We calculated the mean nearest-neighbour distance and work function of 15 films that contain gallium at the PBEsol level with the unnamed code. The values are listed in the table below.

```
crystal               crystal structure                     film  mean nearest-neighbour distance (Å)  work function (eV)
GaAl3As4(11-20)                   P-3m1                    9.3 Å                                 2.46                5.25
GaNiPdAs(010)                    Pmn2_1                    5.6 Å                                 2.40                5.00
GaSbP2(100)                        Ima2                    9.6 Å                                 2.39                4.93
GaInN2(11-20)                      R-3m                    4.7 Å                                 2.13                4.76
Al5GaPd6(110)                         –  10 Å, Ga at the surface                                 2.53                4.71
AlGa8Ni6(10-11)                     R-3                   11.1 Å                                 2.37                4.62
MnGaFeAs(001)                      P2_1                   14.1 Å                                 2.37                4.51
Zn3Ga3Au2Hg(10-10)                    –  12 Å, Hg at the surface                                 2.66                4.48
Mn2GaCo(110)                      F-43m                    4.0 Å                                 2.49                4.31
Ga4Ru3(001)                        C2/m                    4.8 Å                                 2.49                4.30
Li2Zn5Ga5Cu3Ir5(100)                  –  10 Å, Li at the surface                                 2.57                4.19
Li3Ga2Cd(010)                         –   9 Å, Cd at the surface                                 2.68                4.17
Ta18Al19Ga2(10-11)                    –  13 Å, Ga at the surface                                 2.63                4.04
Li2Ga(010)                            –   9 Å, Li at the surface                                 2.69                3.61
Zr2Ga(100)                       I4/mcm                    9.9 Å                                 2.74                3.19
```

Crystals with a larger mean nearest-neighbour distance generally have a smaller work function, although the trend is not without exceptions. A comparison of GaAl3As4(11-20) and AlGa8Ni6(10-11) runs against this tendency. GaAl3As4(11-20) has the larger mean nearest-neighbour distance of the two (2.46 Å against 2.37 Å), while its work function (5.25 eV) is larger than that of AlGa8Ni6(10-11) (4.62 eV). GaAl3As4(11-20) shows the largest work function of all entries, 5.25 eV. At the other end of the range lies Zr2Ga(100), with 3.19 eV.